**Values of Fermi velocity, density of states near the Fermi level and volume per atom in a set of crystals that contain silver**

We calculated the Fermi velocity, density of states near the Fermi level and volume per atom of 7 crystals that contain silver with PBEsol, using SIESTA, and list them in the following table.

| crystal | structure | mean Fermi velocity (×10⁵ m/s) | DOS within 0.2 eV of the Fermi level (states/eV per atom) | volume per atom (Å³) |
|---|---|---|---|---|
| AgAu2 | I4/mmm | 12.1 | 0.3 | 17.1 |
| Ag2AuSn | P3m1 | 11.5 | 0.3 | 19.0 |
| AgSn | WC type | 12.3 | 0.3 | 21.5 |
| Ag3Bi | P-6m2 | 9.2 | 0.4 | 20.7 |
| AlAg | P4/nmm | 9.0 | 0.4 | 16.3 |
| TiAgS2 | R3m | 3.6 | 0.5 | 17.0 |
| AgHgI2 | P3m1 | 1.9 | 0.9 | 38.5 |

Compared across the table, volume per atom and density of states near the Fermi level follow no evident pattern. Values of volume per atom range from 16.3 Å³ for AlAg to 38.5 Å³ for AgHgI2.